The density of states near the Fermi level and surface energy of films that contain nickel from calculation

For 8 films that contain nickel, the density of states near the Fermi level and surface energy given below were calculated with PBE in SIESTA.

```
crystal         crystal structure    film  DOS within 0.2 eV of the Fermi level (states/eV per atom)  surface energy (J/m²)
Al3NiPt(11-20)               P3m1   8.3 Å                                                       0.35                    1.6
CoNiSi4(11-20)               R-3m   7.6 Å                                                       0.41                    1.5
Al3Ni(11-20)                 R-3m   8.6 Å                                                       0.43                    1.3
NiCu2Sn(001)                 Cmcm   6.5 Å                                                       0.56                    1.2
NiTe2(11-20)            CdI2 type   3.9 Å                                                       0.74                    0.5
SrNi2As2(100)              I4/mmm   4.2 Å                                                       0.78                    0.8
YHfCoNi(010)               Pmc2_1  15.4 Å                                                       0.82                    1.6
Ni4Pt3(100)                  C2/m  10.7 Å                                                       1.68                    2.3
```

No crystal in the table exceeds Ni4Pt3(100) in density of states near the Fermi level, at 1.68 states/eV per atom, and none falls below Al3NiPt(11-20), at 0.35 states/eV per atom. The density of states near the Fermi level and the surface energy show no clear relation in this table.